### Basal-plane thermal expansion coefficient at 300 K, elastic constant C33 and Grüneisen parameter for a set of crystals of space group I4/mmm

Here we look at 15 crystals of space group I4/mmm. Their basal-plane thermal expansion coefficient at 300 K, elastic constant C33 and Grüneisen parameter were calculated in VASP 6.6.1 with PBEsol, and the table below shows the results.

```json
[
  {"crystal": "TaAl3", "basal-plane thermal expansion coefficient at 300 K (×10⁻⁶/K)": 8.38, "C33 (GPa)": 290.55, "Grüneisen parameter at 300 K": 1.560},
  {"crystal": "ZrAu2", "basal-plane thermal expansion coefficient at 300 K (×10⁻⁶/K)": 10.77, "C33 (GPa)": 292.47, "Grüneisen parameter at 300 K": 2.287},
  {"crystal": "ScAu2", "basal-plane thermal expansion coefficient at 300 K (×10⁻⁶/K)": 11.51, "C33 (GPa)": 257.91, "Grüneisen parameter at 300 K": 2.180},
  {"crystal": "ScAg2", "basal-plane thermal expansion coefficient at 300 K (×10⁻⁶/K)": 12.75, "C33 (GPa)": 182.93, "Grüneisen parameter at 300 K": 1.888},
  {"crystal": "Sc3GaN4", "basal-plane thermal expansion coefficient at 300 K (×10⁻⁶/K)": 13.05, "C33 (GPa)": 374.10, "Grüneisen parameter at 300 K": 2.488},
  {"crystal": "Sc2AlN3", "basal-plane thermal expansion coefficient at 300 K (×10⁻⁶/K)": 13.70, "C33 (GPa)": 408.03, "Grüneisen parameter at 300 K": 2.310},
  {"crystal": "LuAg2", "basal-plane thermal expansion coefficient at 300 K (×10⁻⁶/K)": 13.92, "C33 (GPa)": 166.40, "Grüneisen parameter at 300 K": 1.937},
  {"crystal": "TiGa3", "basal-plane thermal expansion coefficient at 300 K (×10⁻⁶/K)": 13.98, "C33 (GPa)": 213.33, "Grüneisen parameter at 300 K": 1.759},
  {"crystal": "ScCu2", "basal-plane thermal expansion coefficient at 300 K (×10⁻⁶/K)": 14.57, "C33 (GPa)": 185.19, "Grüneisen parameter at 300 K": 1.710},
  {"crystal": "Sc3AlN4", "basal-plane thermal expansion coefficient at 300 K (×10⁻⁶/K)": 14.65, "C33 (GPa)": 431.11, "Grüneisen parameter at 300 K": 2.539},
  {"crystal": "Ca2Sb", "basal-plane thermal expansion coefficient at 300 K (×10⁻⁶/K)": 19.66, "C33 (GPa)": 96.97, "Grüneisen parameter at 300 K": 1.451},
  {"crystal": "Ca2As", "basal-plane thermal expansion coefficient at 300 K (×10⁻⁶/K)": 23.05, "C33 (GPa)": 119.03, "Grüneisen parameter at 300 K": 1.605},
  {"crystal": "Sr2Bi", "basal-plane thermal expansion coefficient at 300 K (×10⁻⁶/K)": 23.82, "C33 (GPa)": 74.48, "Grüneisen parameter at 300 K": 1.500},
  {"crystal": "SrCu2Se2", "basal-plane thermal expansion coefficient at 300 K (×10⁻⁶/K)": 30.63, "C33 (GPa)": 117.37, "Grüneisen parameter at 300 K": 2.399},
  {"crystal": "BaO2", "basal-plane thermal expansion coefficient at 300 K (×10⁻⁶/K)": 36.67, "C33 (GPa)": 148.26, "Grüneisen parameter at 300 K": 2.867}
]
```

The basal-plane thermal expansion coefficient at 300 K ranges from 8.38 ×10⁻⁶/K for TaAl3 up to 36.67 ×10⁻⁶/K for BaO2. As a rule, though not without exceptions, the crystals whose elastic constant C33 is higher are those whose basal-plane thermal expansion coefficient at 300 K is smaller. You can see an exception in Sc3AlN4 and ScAg2: Sc3AlN4 has the higher elastic constant C33 of the two, 431.11 GPa compared with 182.93 GPa, and still its basal-plane thermal expansion coefficient at 300 K (14.65 ×10⁻⁶/K) is larger than that of ScAg2 (12.75 ×10⁻⁶/K). Going down the group in ScCu2 14.57 ×10⁻⁶/K, ScAg2 12.75 ×10⁻⁶/K, ScAu2 11.51 ×10⁻⁶/K, the basal-plane thermal expansion coefficient at 300 K decreases from one member to the next.